**Mean nearest-neighbour distance and work function of films with (110) faces that contain germanium**

This section reports calculated mean nearest-neighbour distance and work function for 6 films with (110) faces that contain germanium. All values come from LDA calculations carried out in VASP.

| crystal | crystal structure | film | mean nearest-neighbour distance (Å) | work function (eV) |
|---|---|---|---|---|
| RuGe(110) | CsCl type | 12.7 Å | 2.5403 | 5.07 |
| MoSiGe(110) | I4mm | 4.6 Å | 2.5050 | 4.50 |
| Ge2Pb5Se7(110) | – | 15 Å, Ge at the surface | 2.8549 | 5.20 |
| WSiGe(110) | I4mm | 11.6 Å | 2.5436 | 4.60 |
| W3Si4Ge2(110) | C2/m | 7.6 Å | 2.5219 | 4.54 |
| IrRu2Ge(110) | – | 8 Å, Ge at the surface | 2.6469 | 4.80 |

At 2.8549 Å, the mean nearest-neighbour distance of Ge2Pb5Se7(110) exceeds that of every other entry, and at 2.5050 Å, the mean nearest-neighbour distance of MoSiGe(110) is below all the rest. Taken as a whole, the table suggests that a larger mean nearest-neighbour distance usually accompanies a larger work function. RuGe(110) and WSiGe(110) illustrate an exception: the work function of RuGe(110) (5.07 eV) is larger than that of WSiGe(110) (4.60 eV), but the mean nearest-neighbour distance of RuGe(110) (2.5403 Å) is smaller than that of WSiGe(110) (2.5436 Å).